### Table of formation energy and volume per atom for crystals of space group R3m

VASP calculations with PBE gave the formation energy and volume per atom of the 19 crystals of space group R3m in the table. The mean atomic mass is given by the formula rather than calculated. PBE usually gives volumes slightly larger than measured, and so densities slightly too low.

<table>
<tr><th>crystal</th><th>formation energy (eV/atom)</th><th>mean atomic mass (u)</th><th>volume per atom (Å³)</th></tr>
<tr><td>Ge2Sn5C3</td><td>0.642</td><td>77</td><td>21.4</td></tr>
<tr><td>Er2Mn13Fe4</td><td>0.007</td><td>67</td><td>13.1</td></tr>
<tr><td>Tm2Cr4Ru13</td><td>−0.011</td><td>98</td><td>15.1</td></tr>
<tr><td>GaInBiAs</td><td>−0.114</td><td>117</td><td>31.5</td></tr>
<tr><td>GaAg3Pd3Sb</td><td>−0.130</td><td>104</td><td>17.3</td></tr>
<tr><td>Si4GeC5</td><td>−0.130</td><td>25</td><td>10.8</td></tr>
<tr><td>Hg5Se2S3</td><td>−0.147</td><td>126</td><td>28.5</td></tr>
<tr><td>Si7GeC8</td><td>−0.183</td><td>23</td><td>10.7</td></tr>
<tr><td>Ti5Fe4Sb4</td><td>−0.375</td><td>73</td><td>16.7</td></tr>
<tr><td>Zr2GaNi8Ag</td><td>−0.399</td><td>69</td><td>13.2</td></tr>
<tr><td>CrAgS2</td><td>−0.478</td><td>56</td><td>18.4</td></tr>
<tr><td>Pb4TeSe2S</td><td>−0.514</td><td>143</td><td>30.5</td></tr>
<tr><td>LiInTe2</td><td>−0.577</td><td>94</td><td>33.8</td></tr>
<tr><td>TaNb3P3C</td><td>−0.603</td><td>71</td><td>15.0</td></tr>
<tr><td>ZrHfNi2Sn2</td><td>−0.662</td><td>104</td><td>19.2</td></tr>
<tr><td>LaFeSe3</td><td>−0.888</td><td>86</td><td>24.0</td></tr>
<tr><td>MgSn7O8</td><td>−1.150</td><td>61</td><td>20.4</td></tr>
<tr><td>CaCdFe4O8</td><td>−1.413</td><td>36</td><td>11.9</td></tr>
<tr><td>Zr3Ti4N7</td><td>−1.700</td><td>40</td><td>10.7</td></tr>
</table>

The 3 crystals that contain selenium have a mean volume per atom of 27.7 Å³, the others one of 17.4 Å³. Sorting by volume per atom roughly sorts by mean atomic mass as well, with higher mean atomic masses mostly among crystals of larger volume per atom. An exception: MgSn7O8 has a larger volume per atom than Tm2Cr4Ru13 (20.4 Å³ against 15.1 Å³), yet its mean atomic mass is lower (61 u against 98 u). Likewise, Ge2Sn5C3 has a larger volume per atom than GaAg3Pd3Sb (21.4 Å³ vs. 17.3 Å³), while its mean atomic mass is lower (77 u vs. 104 u).